The following table holds calculated values. It gives the formation energy, mean nearest-neighbour distance and density for 11 crystals that contain gallium. The calculations used PET-OMAD-S in UPET. The mean atomic mass is not a result of the calculations. It follows from the formula of each crystal.

| crystal | structure | formation energy (eV/atom) | mean nearest-neighbour distance (Å) | density (g/cm³) | mean atomic mass (u) |
|---|---|---|---|---|---|
| Al3Ga2P5 | I-4m2 | -0.4996 | 2.36 | 3.066 | 37.53 |
| Al2Ga3InP6 | P-4m2 | -0.4118 | 2.38 | 3.704 | 46.98 |
| Sc3GaN4 | P-43m | -1.3994 | 2.03 | 4.016 | 32.58 |
| GaInS3 | R32 | -0.5517 | 2.48 | 4.671 | 56.14 |
| Al2Ga4SbAs5 | Cm | -0.2979 | 2.47 | 4.837 | 69.10 |
| Ga3AlAs4 | Pm | -0.3348 | 2.45 | 4.884 | 66.98 |
| AlGa2Sb2As | Cm | -0.1835 | 2.54 | 5.045 | 80.81 |
| Ga5Sb3As2 | Imm2 | -0.1842 | 2.52 | 5.506 | 86.37 |
| Ga5Te3S2 | I4/mmm | -0.2702 | 2.64 | 5.997 | 79.55 |
| YSc2Ga3N6 | P3m1 | -1.0312 | 2.19 | 6.057 | 39.34 |
| GaCuBTe4 | I-4 | 0.0153 | 2.38 | 6.186 | 93.50 |

The largest mean nearest-neighbour distance belongs to Ga5Te3S2. The smallest mean nearest-neighbour distance belongs to Sc3GaN4. The table shows a tendency. The mean atomic mass mostly grows with the mean nearest-neighbour distance. GaInS3 and GaCuBTe4 form an exception. GaInS3 has the larger mean nearest-neighbour distance of the two, with 2.48 Å against 2.38 Å. Its mean atomic mass, however, is lower, with 56.14 u against 93.50 u. Al3Ga2P5 has a mean nearest-neighbour distance of 2.36 Å, close to the 2.38 Å of GaCuBTe4. Its mean atomic mass of 37.53 u is clearly apart from the 93.50 u of GaCuBTe4.